The data set covers 6 crystals of space group I4mm that contain nitrogen. For each of them it gives the lattice parameter a, band gap and formation energy, calculated with PBEsol using Quantum ESPRESSO.

| crystal | a (Å) | band gap (eV) | formation energy (eV/atom) |
|---|---|---|---|
| Ti7C3N4 | 3.00 | 0.00 | -1.554 |
| YScAlN3 | 3.23 | 0.28 | -1.546 |
| ZrTiMoN3 | 3.09 | 0.00 | -1.383 |
| YScGaN3 | 3.21 | 0.61 | -1.255 |
| YScInN3 | 3.30 | 0.57 | -1.225 |
| YScBN3 | 3.44 | 0.00 | -0.816 |

Between formation energy and band gap there is no evident trend across the listed crystals. Along YScBN3 0.00 eV, YScAlN3 0.28 eV, YScGaN3 0.61 eV, YScInN3 0.57 eV, where one element moves down its group of the periodic table, the band gap follows no single direction. Usually, PBEsol underestimates band gaps relative to measured ones.